Table of density and elastic constant C13 for crystals of space group P4/mmm that contain tungsten

The table below contains 8 crystals of space group P4/mmm that contain tungsten, together with their density and elastic constant C13 as calculated in UPET 0.3.1 with PET-OMat-S.

| crystal | density (g/cm³) | C13 (GPa) |
|---|---|---|
| WTeO2 | 6.8 | 19 |
| ReWO6 | 6.9 | 38 |
| Nb5WSi4 | 7.8 | 124 |
| Co2RhW | 13.3 | 181 |
| MnW | 14.7 | 227 |
| TaWCN | 15.1 | 180 |
| Pt2WMo | 18.0 | 195 |
| ReW3 | 19.3 | 222 |

The density is highest for ReW3, at 19.3 g/cm³, and lowest for WTeO2, at 6.8 g/cm³. The table shows a tendency for the density to be higher in crystals whose elastic constant C13 is higher. An exception is found in MnW and Pt2WMo: although the elastic constant C13 of MnW is higher (227 GPa against 195 GPa), its density is lower than that of Pt2WMo (14.7 g/cm³ against 18.0 g/cm³).